# Calculated minimum optical phonon frequency and elastic constant C11 of crystals of space group P3m1

Below are the minimum optical phonon frequency and elastic constant C11 of 11 crystals of space group P3m1, as calculated using MACE-MPA-0 in MACE. Mean atomic mass is included for reference. It is set by the formula and is not a calculated quantity.

```
crystal   min. optical phonon at Γ (cm⁻¹)  C11 (GPa)  mean atomic mass (u)
CuAgIrRu                            49.41     330.15                116.18
NbWC                               100.98     385.84                 96.25
Fe2NiIr                             31.90     290.99                 90.65
LiSbSe2                             56.98      34.42                 71.66
Co11Pd3                             30.56     326.61                 69.11
Co3Cu2Pd                            65.03     294.12                 68.39
ZrMoN                               77.88     259.53                 67.06
VWN2                                81.89     276.06                 65.70
Si3Ge2Sn                            60.77     115.12                 58.04
LiCrAsBr                            75.95      70.00                 53.44
GaCuS2                              66.98     106.23                 49.35
```

Crystals whose elastic constant C11 is higher mostly show a higher mean atomic mass as well. This does not hold for every pair. VWN2 has the higher elastic constant C11 (276.06 GPa against 34.42 GPa for LiSbSe2), yet its mean atomic mass is lower: 65.70 u against 71.66 u. At the top of the range for elastic constant C11 is NbWC, with 385.84 GPa. At the bottom is LiSbSe2, with 34.42 GPa. CuAgIrRu and Co11Pd3 have nearly the same elastic constant C11 (330.15 GPa and 326.61 GPa) but clearly different mean atomic masses (116.18 u and 69.11 u).